For 8 crystals that contain arsenic, the estimated Vickers hardness, Poisson's ratio and basal-plane lattice thermal conductivity at 300 K were calculated with PBEsol using the unnamed plane-wave code, and the results are given below.

```
crystal            estimated Vickers hardness (GPa)  Poisson's ratio  basal-plane lattice thermal conductivity at 300 K (W/(m K))
Ga6Sb2AsP3 (P3m1)                              6.10             0.25                                                         19.7
Ga7Sb6As (R3m)                                 4.79             0.25                                                         18.7
AlGa3InAs5 (R3m)                               5.63             0.26                                                         19.7
Al5SbAsP3 (R3m)                                5.98             0.27                                                         29.0
AlGaIn4As6 (P3m1)                              4.36             0.29                                                         13.8
In7Sb6As (R3m)                                 3.17             0.30                                                          8.6
In7Sb3As4 (R3m)                                3.35             0.30                                                          8.1
In6Sb2AsP3 (P3m1)                              3.64             0.31                                                          9.7
```

Estimated Vickers hardness and Poisson's ratio tended to move in opposite directions: where the estimated Vickers hardness was higher, the Poisson's ratio was mostly lower. One exception was Al5SbAsP3: its estimated Vickers hardness was higher than that of Ga7Sb6As (5.98 GPa against 4.79 GPa), yet its Poisson's ratio was higher (0.27 against 0.25). The mean Poisson's ratio was 0.29 for the 5 crystals that contain indium, and 0.26 for the rest.